The table below lists the formation energy, lattice parameter a and maximum atomic spin moment of 11 crystals of space group P3m1 that contain selenium, all calculated with rev-vdW-DF2 in VASP.

```
crystal,formation energy (eV/atom),a (Å),max. spin moment of an atom (μB)
VSnSe2S2,-0.55,3.58,1.18
V4Te7Se,-0.34,3.56,0.87
Cr2PtTe4Se2,-0.30,3.85,2.81
HfVSnSe6,-0.74,3.69,1.32
TiVSnSe6,-0.67,3.62,1.25
V2Te3Se,-0.39,3.52,0.87
HfVPtSe6,-0.77,3.66,1.36
ReMoTeSe3,-0.26,3.41,0.00
V2TeSeS2,-0.76,3.31,0.74
ZrVSnSe6,-0.75,3.71,1.33
VPtSnSe6,-0.42,3.72,1.42
```

Crystals with a larger lattice parameter a mostly also have a larger maximum atomic spin moment. One case that goes against this is HfVSnSe6 compared with HfVPtSe6. With a lattice parameter a of 3.69 Å against 3.66 Å, HfVSnSe6 has the larger lattice parameter a, but its maximum atomic spin moment of 1.32 μB is smaller than the 1.36 μB of HfVPtSe6. The series TiVSnSe6 1.25 μB, ZrVSnSe6 1.33 μB, HfVSnSe6 1.32 μB swaps one element for the next one down its group, and the maximum atomic spin moment goes up at some steps and down at others.